Here we collect the volume per atom and density of 9 crystals of space group Amm2. The values come from calculations with PBEsol, run in SIESTA. The column for mean atomic mass does not come from the calculations. It is taken from the formula.

| crystal | volume per atom (Å³) | density (g/cm³) | mean atomic mass (u) |
|---|---|---|---|
| Ta3B2C | 11.821 | 13.497 | 96.08 |
| In3Au2Pd2Sn | 19.495 | 11.392 | 133.74 |
| Ti5Ag3 | 16.590 | 7.043 | 70.37 |
| Ba2CaZr2HfO9 | 14.291 | 6.349 | 54.64 |
| Ti2NbCN2 | 9.992 | 6.333 | 38.11 |
| TiAl4W | 15.247 | 6.165 | 56.61 |
| Zn3CdO4 | 13.399 | 5.771 | 46.57 |
| ZnCdCu4Ge2Se8 | 22.382 | 5.606 | 75.56 |
| Mg5ZnAl2 | 19.408 | 2.576 | 30.11 |

The density tends to follow the mean atomic mass. When the mean atomic mass is higher, the density is mostly higher. ZnCdCu4Ge2Se8 and Ba2CaZr2HfO9 break the pattern. The mean atomic mass is 75.56 u for ZnCdCu4Ge2Se8 and 54.64 u for Ba2CaZr2HfO9. The density is 5.606 g/cm³ for ZnCdCu4Ge2Se8 and 6.349 g/cm³ for Ba2CaZr2HfO9, so that of ZnCdCu4Ge2Se8 is lower. The atoms of ZnCdCu4Ge2Se8 are heavier than those of Ba2CaZr2HfO9. They also take up more room, 22.382 Å³ per atom against 14.291 Å³. This is why ZnCdCu4Ge2Se8 is still the less dense crystal. Among these crystals, 3 contain zinc. Their mean density is 4.651 g/cm³. For the rest it is 8.463 g/cm³. Of all crystals here, Ta3B2C has the highest density, with 13.497 g/cm³. At the other end is Mg5ZnAl2, with 2.576 g/cm³.